Density and volume per atom across crystals that contain nitrogen

6 crystals that contain nitrogen listed. Their density and volume per atom were calculated with GFN1-xTB, run in tblite. Mean atomic mass is not a calculated result. It follows from the formula.

```
crystal   structure  density (g/cm³)  mean atomic mass (u)  volume per atom (Å³)
In4AsN3        Amm2             6.16                  72.0                  19.4
Ga4AsN3       P-43m             5.40                  49.5                  15.2
Ti2N      CdI2 type             5.02                  36.6                  12.1
GaB5P3N3       P3m1             3.50                  21.6                  10.2
Ti5C2N3      I4/mmm             5.36                  30.5                   9.5
B5PN4           R3m             3.34                  14.1                   7.0
```

For density, In4AsN3 is at the top with 6.16 g/cm³ and B5PN4 at the bottom with 3.34 g/cm³. Most crystals here follow one pattern. The higher the mean atomic mass, the higher the density. A few break it. Ti2N and Ti5C2N3 go against this. Mean atomic mass: 36.6 u for Ti2N, 30.5 u for Ti5C2N3. Density: 5.02 g/cm³ for Ti2N, 5.36 g/cm³ for Ti5C2N3. So Ti2N has the higher mean atomic mass but the lower density. Ti2N is the less dense one. Its atoms are heavier than those of Ti5C2N3. But its volume per atom is 12.1 Å³, against 9.5 Å³. Since density is mass over volume per atom, the extra room decides it.